This table collects calculated minimum direct gap, mean nearest-neighbour distance and formation energy for 7 crystals of space group Pmmm, obtained with PBEsol in Quantum ESPRESSO 7.5.

| crystal | minimum direct gap (eV) | mean nearest-neighbour distance (Å) | formation energy (eV/atom) |
|---|---|---|---|
| YAl2GaN4 | 2.0 | 2.107 | -0.948 |
| CsGeI2Br | 1.7 | 3.075 | -1.066 |
| Sc2AlInN4 | 0.8 | 2.152 | -1.246 |
| YAl3N4 | 1.5 | 2.074 | -1.260 |
| NaZnHF2 | 4.1 | 2.020 | -1.656 |
| TiSi2SnO8 | 1.4 | 1.847 | -2.455 |
| KAlAgF5 | 3.2 | 2.038 | -2.701 |

Where the formation energy is higher, the mean nearest-neighbour distance is usually larger too. The tendency does not hold for YAl2GaN4 and CsGeI2Br. With -0.948 eV/atom against -1.066 eV/atom, YAl2GaN4 leads in formation energy, while its mean nearest-neighbour distance of 2.107 Å is smaller than the 3.075 Å of CsGeI2Br. Of all entries, CsGeI2Br has the largest mean nearest-neighbour distance, 3.075 Å, and TiSi2SnO8 the smallest, 1.847 Å.